**Results for single layers: ionisation energy and electron affinity**

Below are 9 single layers with their ionisation energy and electron affinity. The values come from calculations with HSE03, run in VASP 6.6.1. The geometries come from an earlier relaxation with PBEsol.

```
crystal,ionisation energy (eV),electron affinity (eV)
SnSe,4.28,3.276
GeSe,4.41,3.199
PbSe,4.58,3.034
HfTeSe,4.71,4.672
GeSb2Te4,4.90,4.028
SbAsTeSe2,5.47,4.691
HfSeS,6.14,4.894
Zr2Hf4Se7S5,6.20,4.997
GeSnS4,6.94,5.318
```

GeSnS4 has the highest ionisation energy in the table, 6.94 eV. SnSe has the lowest ionisation energy, 4.28 eV. The electron affinity and the ionisation energy tend to go together. A larger electron affinity usually comes with a higher ionisation energy. Compare SnSe and PbSe. The electron affinity is larger for SnSe (3.276 eV) than for PbSe (3.034 eV). The ionisation energy is lower for SnSe (4.28 eV) than for PbSe (4.58 eV). The table can be split by whether the crystals contain sulfur. The 3 that do have a mean ionisation energy of 6.43 eV. The others have a mean of 4.72 eV.